Results of a calculation of effective hole mass, band gap and formation energy for crystals that contain scandium

The table below lists the effective hole mass, band gap and formation energy of 14 crystals that contain scandium, all of which were calculated with r2SCAN in VASP 6.6.1.

\begin{tabular}{lrrrr}
\hline
crystal & structure & hole mass (mₑ) & band gap (eV) & formation energy (eV/atom) \\
\hline
ScPdP & half-Heusler & 0.2 & 0.7 & -1.13 \\
YSc2N3 & P2/m & 0.4 & 0.4 & -2.09 \\
Sc3AlN4 & P2\_1/m & 0.4 & 0.7 & -1.96 \\
YSc4InN6 & P2/m & 0.5 & 0.9 & -1.77 \\
Sc3GaIn4N8 & P3m1 & 0.5 & 1.2 & -0.84 \\
ScAgO2 & R-3m & 0.7 & 2.5 & -2.53 \\
Sc2AlIn2N5 & C2/m & 0.7 & 2.0 & -1.06 \\
SrSc2HfO6 & P4/mmm & 1.1 & 2.0 & -3.14 \\
YScAl2O6 & Imm2 & 1.2 & 4.3 & -3.60 \\
KScHf2O6 & Amm2 & 1.8 & 3.9 & -3.45 \\
ScAsO4 & Cmmm & 1.8 & 1.4 & -2.36 \\
ScInAg2S4 & I-4 & 2.1 & 1.9 & -0.93 \\
ScSbO3 & R-3 & 2.2 & 3.0 & -2.52 \\
Sc2TaVO8 & I-4 & 2.2 & 2.8 & -3.30 \\
\hline
\end{tabular}

A general tendency emerges from the data, in that a lower formation energy is usually found in crystals with a larger band gap. One pair that departs from this trend is ScInAg2S4 and YSc2N3. Although the band gap of ScInAg2S4 is larger (1.9 eV compared with 0.4 eV), its formation energy of −0.93 eV/atom is higher than the −2.09 eV/atom found for YSc2N3. The 7 crystals that contain oxygen have a mean formation energy of −2.99 eV/atom, while the remaining crystals average −1.40 eV/atom. The formation energy of Sc3GaIn4N8, −0.84 eV/atom, is the highest in the set, whereas that of YScAl2O6, −3.60 eV/atom, is the lowest.